Net spin moment per atom and band gap across sheets that contain chromium

The 8 sheets that contain chromium in the table below are compared by their net spin moment per atom and band gap. Every entry is a calculated value, obtained with PBE as implemented in GPAW.

```
crystal     net moment per atom (μB)  band gap (eV)
CrPTe4                          0.46            0.0
Cr2Br3Cl3                       0.75            1.6
Cr2Si2Te5S                      0.60            0.6
CrBi2Te2S2                      0.57            0.0
CrCo3S4Br4                      0.25            0.0
Cr2GeSnTe6                      0.60            0.3
CrMoGe2Te6                      0.60            0.2
Cr3InCl4O4                      0.75            0.9
```

Averaged over the 3 crystals that contain sulfur, the net spin moment per atom is 0.47 μB. For the remainder, the average is 0.63 μB. Crystals with a larger net spin moment per atom tend, on the whole, to have a larger band gap as well.